Using VASP 6.6.1 and r2SCAN+D3(BJ), the minimum direct gap, mean nearest-neighbour distance and formation energy were calculated for 16 crystals of space group Pm that contain selenium. The results are tabulated below. Unlike the other columns, the mean atomic mass is obtained from the formula rather than from the calculations.

| crystal | minimum direct gap (eV) | mean atomic mass (u) | mean nearest-neighbour distance (Å) | formation energy (eV/atom) |
|---|---|---|---|---|
| HfTiSe2S2 | 0.450 | 75 | 2.49 | -1.57 |
| ZrPtSe2S2 | 0.906 | 85 | 2.48 | -1.03 |
| HfPtSe2S2 | 0.974 | 99 | 2.47 | -1.02 |
| WMo3Se2S6 | 1.551 | 68 | 2.42 | -0.96 |
| WMoSeS3 | 1.633 | 76 | 2.42 | -0.94 |
| TaGaSe2S2 | 0.410 | 79 | 2.41 | -0.81 |
| Mo4Te3SeS4 | 1.166 | 81 | 2.48 | -0.72 |
| In4Se3S | 0.918 | 91 | 2.60 | -0.68 |
| Ga3In5Se5S3 | 1.091 | 80 | 2.49 | -0.68 |
| In8Se7S | 0.877 | 94 | 2.62 | -0.67 |
| Al2Ga6Te3Se3S2 | 1.325 | 72 | 2.45 | -0.60 |
| Mo4Te3Se5 | 1.058 | 97 | 2.57 | -0.57 |
| PtSnSe3S | 1.022 | 97 | 2.50 | -0.47 |
| Mo4Te6SeS | 0.715 | 105 | 2.63 | -0.42 |
| Bi5Sb3Se12 | 1.181 | 118 | 2.73 | -0.37 |
| Sb4Te3Se3 | 0.468 | 111 | 2.85 | -0.18 |

The formation energy is highest for Sb4Te3Se3 and lowest for HfTiSe2S2, with values of -0.18 eV/atom and -1.57 eV/atom respectively. In general, the mean nearest-neighbour distance rises with the formation energy, though not in every case. One departure concerns TaGaSe2S2 and HfTiSe2S2. The formation energy is -0.81 eV/atom for TaGaSe2S2 and -1.57 eV/atom for HfTiSe2S2, while the mean nearest-neighbour distance is 2.41 Å and 2.49 Å respectively, so the mean nearest-neighbour distance of TaGaSe2S2 is smaller despite the higher formation energy. Likewise, WMoSeS3 has a higher formation energy than ZrPtSe2S2 (-0.94 eV/atom and -1.03 eV/atom, respectively), but a smaller mean nearest-neighbour distance (2.42 Å and 2.48 Å). The 13 crystals that contain sulfur have a mean formation energy of -0.81 eV/atom, compared with -0.37 eV/atom for the others.